Using GPAW at the PBE level, the minimum direct gaps were worked out for 9 crystals that contain selenium, as the table shows. All crystal structures had been relaxed beforehand using PBEsol. The column of mean atomic masses derived from the formulas, not from the calculations.

```
crystal             minimum direct gap (eV)  mean atomic mass (u)
ZnSe2 (Pa-3)                           0.90                 74.44
BaTeSe (Cc)                            0.52                114.63
Na3AsSe4 (P-42_1c)                     0.44                 57.47
Li3AgSe2 (Cmme)                        1.50                 47.77
Zn3Cd3Se5S (P3m1)                      0.68                 80.02
AgBiSe2 (R-3m)                         1.54                118.70
GaCuSe2 (I-42d)                        0.22                 72.80
Sc2AlInSe6 (R3)                        0.90                 70.55
YAlSe3 (R32)                           1.22                 70.56
```

There was no obvious pattern connecting the minimum direct gap to the mean atomic mass in this set. The largest minimum direct gap belonged to AgBiSe2 (1.54 eV), the smallest to GaCuSe2 (0.22 eV).